### Band gap and mean nearest-neighbour distance across crystals of space group P-42m

We calculate the band gap and mean nearest-neighbour distance of 12 crystals of space group P-42m with PBEsol, running VASP 6.6.1, and collect the results in this table. The mean atomic mass does not come from the calculations. It follows directly from the formula.

```
crystal    mean atomic mass (u)  band gap (eV)  mean nearest-neighbour distance (Å)
Ga5CuTe8                 102.35           0.19                                 2.60
TaNbSi2C4                 47.26           0.00                                 1.96
NbAg3Se4                  91.55           0.69                                 2.53
Ga4Sb2AsP                 78.54           0.00                                 2.47
Zr2HfTiS8                 55.44           0.58                                 2.44
Si5GeC2                   29.63           0.00                                 2.06
B4Sb2AsP                  49.08           0.67                                 2.08
Al4As2PN                  37.84           0.00                                 2.15
Zn5CdP4                   56.32           0.00                                 2.44
Na2HgI4                  107.74           1.94                                 2.90
In4Sb2AsP                101.09           0.00                                 2.66
Al4Sb2AsP                 57.17           0.57                                 2.49
```

Crystals with a larger mean nearest-neighbour distance mostly have a higher mean atomic mass as well. Si5GeC2 breaks the pattern relative to TaNbSi2C4. Its mean nearest-neighbour distance is larger (2.06 Å against 1.96 Å), while its mean atomic mass is lower (29.63 u against 47.26 u). The mean nearest-neighbour distance follows no steady trend as one element moves down its group: B4Sb2AsP 2.08 Å, Al4Sb2AsP 2.49 Å, Ga4Sb2AsP 2.47 Å, In4Sb2AsP 2.66 Å. The table's largest mean nearest-neighbour distance belongs to Na2HgI4 (2.90 Å), its smallest to TaNbSi2C4 (1.96 Å).